Calculated minimum direct gap, effective electron mass and volume per atom of crystals that contain oxygen

This section collects the minimum direct gap, effective electron mass and volume per atom of 12 crystals that contain oxygen. Every value was obtained from PBEsol calculations carried out in VASP.

| crystal | structure | minimum direct gap (eV) | electron mass (mₑ) | volume per atom (Å³) |
|---|---|---|---|---|
| SrLa2TiO6 | R32 | 2.2 | 1.0 | 16.9 |
| SrZrAl2O6 | P4/mmm | 2.3 | 0.6 | 10.0 |
| Cs2CO3 | P6_3/mcm | 3.4 | 0.6 | 19.9 |
| Li2Si2O5 | Ccc2 | 5.3 | 0.6 | 11.4 |
| Li2SnO2 | P-3m1 | 1.1 | 0.5 | 11.4 |
| SnSiO4 | C2/c | 2.6 | 0.5 | 18.0 |
| LuYSi2O7 | C2/m | 4.7 | 0.5 | 12.8 |
| GaInCu2O4 | C2/m | 0.7 | 0.5 | 12.3 |
| Sr6GeO8 | Fm-3m | 1.9 | 0.4 | 16.6 |
| YInH6O6 | P-6 | 2.9 | 0.4 | 8.4 |
| BaSrMgO3 | Imm2 | 1.5 | 0.4 | 16.3 |
| ZrSn2Pb3O9 | P4/mmm | 2.3 | 0.3 | 13.8 |

Neither a rising nor a falling tendency of the volume per atom with the effective electron mass can be made out in these data.